Calculated maximum shift of a host atom and maximum gap near the Fermi level of hydrogen interstitials

This table covers 13 hydrogen interstitials. For each crystal it gives the maximum shift of a host atom and maximum gap near the Fermi level. The values come from calculations with PBEsol in VASP 6.6.1.

| crystal | crystal structure | defect | max. shift of a host atom (Å) | max. gap near the Fermi level (eV) |
|---|---|---|---|---|
| Hf3N4 | Fd-3m | H interstitial, cell of 29 atoms | 0.2 | 0.76 |
| GeSnTeSe | R3m | H interstitial, cell of 29 atoms | 0.3 | 0.35 |
| PtO2 | Pnnm | H interstitial, cell of 25 atoms | 0.1 | 0.53 |
| Al2SbAs | R3m | H interstitial, cell of 29 atoms | 0.5 | 0.55 |
| Al5GaAs6 | Pmm2 | H interstitial, cell of 25 atoms | 0.5 | 1.32 |
| Ge3N4 | I-43d | H interstitial, cell of 29 atoms | 0.1 | 1.58 |
| Al2GaInSb4 | Pmm2 | H interstitial, cell of 33 atoms | 0.6 | 0.32 |
| HfO2 | P4_2/mnm | H interstitial, cell of 25 atoms | 0.4 | 4.04 |
| AlF3 | R-3c | H interstitial, cell of 33 atoms | 0.1 | 3.53 |
| VCu3Se4 | P-43m | H interstitial, cell of 33 atoms | 0.2 | 0.63 |
| Li2SiO3 | Cmc2_1 | H interstitial, cell of 37 atoms | 0.7 | 4.79 |
| ZnO | zinc blende | H interstitial, cell of 33 atoms | 0.4 | 0.52 |
| In2SiGeO7 | Cm | H interstitial, cell of 34 atoms | 0.9 | 2.38 |

In this table the maximum shift of a host atom and the maximum gap near the Fermi level show no clear relation.